For 6 crystals of four elements, the static permittivity, electronic permittivity and minimum direct gap were calculated with r2SCAN+D3(BJ) using the unnamed plane-wave code and are given below.

<table>
<tr><th>crystal</th><th>structure</th><th>static relative permittivity</th><th>electronic relative permittivity</th><th>minimum direct gap (eV)</th></tr>
<tr><td>CaBiAsO6</td><td>P312</td><td>11.14</td><td>4.0</td><td>2.5</td></tr>
<tr><td>AlGa4InP6</td><td>R3</td><td>11.04</td><td>8.9</td><td>1.7</td></tr>
<tr><td>SrBiAsO6</td><td>P312</td><td>10.85</td><td>3.8</td><td>2.4</td></tr>
<tr><td>GaPSe2S2</td><td>C2</td><td>8.67</td><td>6.0</td><td>2.3</td></tr>
<tr><td>SrPtTeO6</td><td>P312</td><td>8.57</td><td>4.1</td><td>2.8</td></tr>
<tr><td>Zn2AlCuS4</td><td>I-42m</td><td>8.18</td><td>5.7</td><td>2.3</td></tr>
</table>

As a rule, crystals whose electronic permittivity is higher have a smaller minimum direct gap. An exception is formed by SrPtTeO6 and SrBiAsO6: SrPtTeO6 has the higher electronic permittivity (4.1 against 3.8), yet its minimum direct gap is larger (2.8 eV against 2.4 eV). The 3 crystals that contain oxygen have a mean minimum direct gap of 2.6 eV, against 2.1 eV for the remaining ones.

Some of these crystals exist only on paper, and calculations of this kind do not reveal whether all of them can be made.